**Data brief: maximum gap near the Fermi level and distance to the site's neighbours of point defects in crystals that contain niobium**

The maximum gap near the Fermi level and distance to the site's neighbours of 9 point defects in crystals that contain niobium were computed at the r2SCAN level with the unnamed code. The table below gives the results.

| crystal | crystal structure | defect | max. gap near the Fermi level (eV) | mean distance to neighbours (Å) |
|---|---|---|---|---|
| Nb2O5 | C2/c | 12.5% V | 2.608 | 1.927 |
| KNbO3 | Amm2 | Ru-doped, cell of 40 atoms | 1.309 | 1.978 |
| Ba3Nb2O8 | R-3m | Hf-doped, cell of 26 atoms | 4.864 | 1.935 |
| NbInO4 | P2/c | Ga-doped, cell of 24 atoms | 3.731 | 2.037 |
| Nb2Cu3O8 | P-1 | Ti-doped, cell of 26 atoms | 0.987 | 2.006 |
| LaYNb2O8 | C2 | 10% Zr | 4.023 | 2.017 |
| Y2TaNbO8 | C2 | P-doped, cell of 24 atoms | 1.292 | 2.417 |
| TaNbO5 | P1 | Ti-doped, cell of 42 atoms | 3.061 | 1.918 |
| KLiTaNbO6 | R3 | Sr-doped, cell of 40 atoms | 2.848 | 2.758 |

The distance to the site's neighbours and the maximum gap near the Fermi level showed no evident connection across these crystals. Hf-doped Ba3Nb2O8 had the largest maximum gap near the Fermi level, at 4.864 eV, and Ti-doped Nb2Cu3O8 the smallest, at 0.987 eV. The distance to the site's neighbours hardly differed between Nb2O5 with 12.5% V (1.927 Å) and Hf-doped Ba3Nb2O8 (1.935 Å), while the maximum gap near the Fermi level did: 2.608 eV against 4.864 eV.